Mean nearest-neighbour distance and formation energy for a set of crystals that contain oxygen

We calculated the mean nearest-neighbour distance and formation energy of 15 crystals that contain oxygen with MACE-MPA-0 in MACE 0.3.16, and the table summarizes the results.

| crystal | mean nearest-neighbour distance (Å) | formation energy (eV/atom) |
|---|---|---|
| TaSeO (Cmmm) | 2.2387 | −1.574 |
| MgPbO3 (R3c) | 2.0909 | −1.757 |
| NaAlGaAgO4 (P3m1) | 2.0217 | −1.868 |
| K2ZrRuO6 (Fm-3m) | 2.1481 | −2.031 |
| Zr2N2O (C2/m) | 2.1639 | −2.094 |
| Li2ZnSiGeO6 (P2) | 1.7588 | −2.199 |
| HfCd2O4 (Pbam) | 2.1437 | −2.213 |
| PaSO (half-Heusler) | 2.6184 | −2.216 |
| Mg2Al2GaInO8 (Pm) | 1.9433 | −2.578 |
| YInSiGeO7 (P1) | 1.7882 | −2.580 |
| ZrSiO4 (P-42_1m) | 1.8508 | −2.979 |
| TaAlO4 (Cmmm) | 1.9582 | −3.056 |
| Sr2LaNbO6 (I4/m) | 2.1821 | −3.117 |
| YTaO4 (P2_1/c) | 2.0288 | −3.371 |
| Gd2O3 (C2/m) | 2.2839 | −3.602 |

- The formation energy ranges from −3.602 eV/atom for Gd2O3 to −1.574 eV/atom for TaSeO.
- In this table there is no clear relation between the mean nearest-neighbour distance and the formation energy.
- Zr2N2O and Sr2LaNbO6 have nearly the same mean nearest-neighbour distance (2.1639 Å and 2.1821 Å) but clearly different formation energies: −2.094 eV/atom and −3.117 eV/atom.

A word of caution: calculations like these cannot show whether all of these crystals can be made, and a few of them exist only on paper.